The values in the following table are the elastic constant C12 and Poisson's ratio of 9 crystals that contain aluminium. I obtained them from PET-MAD-S 1.6 calculations carried out in UPET 0.3.1.

\begin{tabular}{lrr}
\hline
crystal & C12 (GPa) & Poisson's ratio \\
\hline
TiAlRu2 (Heusler) & 122.0 & 0.28 \\
Al2S3 (R-3c) & 73.8 & 0.27 \\
NaZn3Al (P6/mmm) & 32.9 & 0.35 \\
Li2AlAg (Heusler) & 39.4 & 0.31 \\
Al6Ru (R-3) & 62.7 & 0.22 \\
Mg4AlIn3 (R-3m) & 34.9 & 0.31 \\
AlRh (CsCl type) & 107.9 & 0.24 \\
Al2Ga2InP5 (R3m) & 46.3 & 0.26 \\
Ti3AlSi (Pm-3m) & 21.7 & 0.33 \\
\hline
\end{tabular}

The Poisson's ratio ranges from 0.22 for Al6Ru to 0.35 for NaZn3Al. Where one crystal has a higher Poisson's ratio than another, its elastic constant C12 is usually lower. TiAlRu2 has a higher Poisson's ratio than Al6Ru (0.28 against 0.22), yet its elastic constant C12 is higher: 122.0 GPa against 62.7 GPa.